Calculated values of transverse speed of sound, Fermi velocity and elastic constant C44 for 15 crystals of two elements are collected in the table. All calculations used PBEsol and were run in VASP 6.6.1.

| crystal | transverse speed of sound (km/s) | mean Fermi velocity (×10⁵ m/s) | C44 (GPa) |
|---|---|---|---|
| Ag2Sn (antifluorite) | 0.6 | 11.4 | 4.3 |
| MnSn2 (P4/mmm) | 1.8 | 5.1 | 15.4 |
| Ca3Al (Fm-3m) | 2.8 | 3.9 | 27.1 |
| LiTl (CsCl type) | 1.5 | 13.2 | 27.4 |
| ZnAu3 (Cu3Au type) | 1.1 | 9.7 | 31.1 |
| TiW2 (I4/mmm) | 2.1 | 4.5 | 50.5 |
| NbPt3 (Cu3Au type) | 2.2 | 2.5 | 98.5 |
| ZrAl (P4/mmm) | 3.4 | 4.9 | 101.8 |
| FePd3 (P4/mmm) | 2.6 | 4.5 | 103.1 |
| AuRh3 (Cu3Au type) | 2.6 | 2.8 | 126.9 |
| TaFe3 (Cu3Au type) | 2.7 | 3.4 | 140.1 |
| TaC (rock salt) | 3.9 | 9.6 | 180.6 |
| ScB2 (P6/mmm) | 7.4 | 6.1 | 194.4 |
| NbRh3 (Cu3Au type) | 3.8 | 5.4 | 202.7 |
| NiIr (P4/mmm) | 2.9 | 3.9 | 205.0 |

Crystals with a higher elastic constant C44 tend to have a higher transverse speed of sound as well. One departure from this trend concerns NbPt3 and Ca3Al. Although the elastic constant C44 of NbPt3 is higher (98.5 GPa versus 27.1 GPa), its transverse speed of sound is lower (2.2 km/s versus 2.8 km/s).

The same irregularity appears for TaFe3 relative to ZrAl: a higher elastic constant C44 of 140.1 GPa, compared with 101.8 GPa, goes with a lower transverse speed of sound of 2.7 km/s, compared with 3.4 km/s. NiIr has the highest elastic constant C44 in the table, at 205.0 GPa, and Ag2Sn the lowest, at 4.3 GPa.